Overview of the calculated density of states near the Fermi level and Fermi velocity of crystals of three elements

Calculations with WC, carried out in GPAW 26.7.0, provided the density of states near the Fermi level and Fermi velocity of the 9 crystals of three elements given in the table. Prior to these calculations, all structures had been relaxed with PBEsol.

| crystal | structure | DOS within 0.2 eV of the Fermi level (states/eV per atom) | mean Fermi velocity (×10⁵ m/s) |
|---|---|---|---|
| MnCoTe2 | P-3m1 | 0.8 | 3.21 |
| TiSnSe | P3m1 | 0.6 | 4.10 |
| Hf2VRh | P4/mmm | 1.0 | 3.22 |
| WMoC | R3m | 0.5 | 5.74 |
| Ga2RhRu | Heusler | 0.3 | 7.74 |
| TaNbW2 | P4mm | 0.6 | 7.23 |
| ZrHfCu | I4mm | 0.5 | 4.08 |
| PtMoSi | I4mm | 0.9 | 3.82 |
| GaCdCu | Pmmm | 0.3 | 10.73 |

The Fermi velocities and densities of states near the Fermi level in the table are broadly anticorrelated: crystals with a higher Fermi velocity mostly show a lower density of states near the Fermi level. An exception to this trend is TaNbW2: its Fermi velocity is higher than that of ZrHfCu (7.23 ×10⁵ m/s vs 4.08 ×10⁵ m/s), yet its density of states near the Fermi level is higher (0.6 states/eV per atom vs 0.5 states/eV per atom).